For 11 films that contain indium we calculated the minimum direct gap and mean nearest-neighbour distance with r2SCAN+D3(BJ)-ATM in the unnamed plane-wave code, and the table collects the results.

| crystal | crystal structure | film | minimum direct gap (eV) | mean nearest-neighbour distance (Å) |
|---|---|---|---|---|
| AlGaInP3(11-20) | P3m1 | 7.9 Å | 1.892 | 2.3603 |
| InAgSe2(110) | I-42d | 6.4 Å | 1.751 | 2.5542 |
| Ga2InAs3(100) | Imm2 | 8.2 Å | 1.444 | 2.4634 |
| AlInSbAs(11-20) | P3m1 | 6.6 Å | 1.394 | 2.5345 |
| In4CdSb4S(11-20) | R3m | 9.1 Å | 1.230 | 2.7131 |
| ScIn2Cu3O6(010) | C2/m | 4.9 Å | 0.970 | 1.8727 |
| ScInN2(110) | P4/mmm | 6.9 Å | 0.811 | 2.2351 |
| Al2GaInN4(100) | I-4 | 9.1 Å | 0.799 | 1.8686 |
| In2O3(010) | Pbcn | 11.0 Å | 0.769 | 2.1091 |
| Y2ScInN4(010) | C2/m | 8.4 Å | 0.655 | 2.2180 |
| InN(10-10) | wurtzite | 12.3 Å | 0.345 | 2.1090 |

Roughly speaking, the crystals that have the larger minimum direct gap are also the ones with the larger mean nearest-neighbour distance, though there are exceptions. One pair that breaks the pattern is AlGaInP3(11-20) and In4CdSb4S(11-20). The minimum direct gap of AlGaInP3(11-20) is 1.892 eV and that of In4CdSb4S(11-20) is 1.230 eV, yet the mean nearest-neighbour distance of AlGaInP3(11-20), 2.3603 Å, is smaller than the 2.7131 Å of In4CdSb4S(11-20). ScIn2Cu3O6(010) and Y2ScInN4(010) break the pattern too. ScIn2Cu3O6(010) has the larger minimum direct gap of the two (0.970 eV against 0.655 eV), but its mean nearest-neighbour distance of 1.8727 Å is smaller than the 2.2180 Å of Y2ScInN4(010). Of all the crystals here, In4CdSb4S(11-20) has the largest mean nearest-neighbour distance, at 2.7131 Å, and Al2GaInN4(100) has the smallest, at 1.8686 Å.